Density of states near the Fermi level and work function of sheets that contain sulfur from calculation

Calculations with optB88-vdW in CP2K supply the density of states near the Fermi level and work function of the 10 sheets that contain sulfur gathered in the following table. All structures had first been relaxed with PBE+D3(BJ).

| crystal | form | DOS within 0.2 eV of the Fermi level (states/eV per atom) | work function (eV) |
|---|---|---|---|
| NbS2 | 3 layers | 0.872 | 6.3 |
| Ta2WS6 | single layer | 0.548 | 6.2 |
| VWS4 | 3 layers | 0.504 | 6.1 |
| NbMoS4 | single layer | 0.500 | 6.2 |
| TaS2 | single layer | 0.492 | 5.3 |
| Nb2WMoS8 | single layer | 0.483 | 6.2 |
| NbSnS4 | single layer | 0.458 | 6.1 |
| LiTa2S4 | 2 layers | 0.377 | 6.0 |
| Zr2HfTaS8 | 2 layers | 0.337 | 5.6 |
| TaNbPdS6 | single layer | 0.167 | 5.7 |

At the top of the range in work function stands NbS2 with 6.3 eV, while TaS2, with 5.3 eV, sits at the bottom. Where the density of states near the Fermi level is higher, the work function is usually larger too. An exception appears with TaS2 and LiTa2S4. Although TaS2 has the higher density of states near the Fermi level (0.492 states/eV per atom against 0.377 states/eV per atom), its work function of 5.3 eV is smaller than the 6.0 eV of LiTa2S4. Another counterexample involves VWS4 and Nb2WMoS8. The density of states near the Fermi level of VWS4 is higher, at 0.504 states/eV per atom against 0.483 states/eV per atom for Nb2WMoS8, whereas its work function, 6.1 eV, is smaller than that of Nb2WMoS8, 6.2 eV. Averaged over the 5 crystals that contain tantalum, the work function comes to 5.8 eV, while the others average 6.2 eV.